## Results for crystals of space group I-42m: minimum direct gap and effective electron mass

The table lists the minimum direct gap and effective electron mass of 10 crystals of space group I-42m, calculated with r2SCAN in the unnamed plane-wave code.

| crystal | minimum direct gap (eV) | electron mass (mₑ) |
|---|---|---|
| KPb2BiO6 | 1.250 | 2.662 |
| LaLuAl2O6 | 4.374 | 0.690 |
| Zr3HfS8 | 1.483 | 0.330 |
| Mg2GaAgTe4 | 1.730 | 0.168 |
| AlAgHg2S4 | 0.910 | 0.136 |
| CdAg2SiSe4 | 0.864 | 0.119 |
| GaCd2AgSe4 | 0.885 | 0.095 |
| CdAg2SiTe4 | 0.643 | 0.089 |
| AlAgHg2Se4 | 0.428 | 0.058 |
| AlAgHg2Te4 | 0.508 | 0.052 |

Of all entries, KPb2BiO6 reaches the largest effective electron mass (2.662 mₑ) and AlAgHg2Te4 the smallest (0.052 mₑ). In most pairs, the crystal with the larger minimum direct gap also has the larger effective electron mass. Mg2GaAgTe4 and KPb2BiO6 run against this tendency: Mg2GaAgTe4 has the larger minimum direct gap (1.730 eV against 1.250 eV), yet its effective electron mass is smaller, 0.168 mₑ against 2.662 mₑ.